For 7 films with (001) faces, the table lists density of states near the Fermi level and work function as calculated at the rVV10 level in VASP. The geometries come from a prior relaxation with r2SCAN.

| crystal | crystal structure | film | DOS within 0.2 eV of the Fermi level (states/eV per atom) | work function (eV) |
|---|---|---|---|---|
| ThB12(001) | Fm-3m | 11.3 Å | 0.288 | 5.09 |
| TiSi2(001) | Cmcm | 5.3 Å | 0.488 | 4.61 |
| RhTe2(001) | Pa-3 | 12.9 Å | 0.496 | 4.63 |
| MoO2(001) | P4_2/mnm | 6.7 Å | 0.225 | 4.33 |
| ThPd(001) | Pnma | 14.5 Å | 1.005 | 3.39 |
| ReTe2(001) | Pa-3 | 13.1 Å | 0.599 | 4.72 |
| Ti2NbN3(001) | I4/mmm | 12.8 Å | 0.488 | 3.47 |

There is no evident tendency linking density of states near the Fermi level and work function among these entries.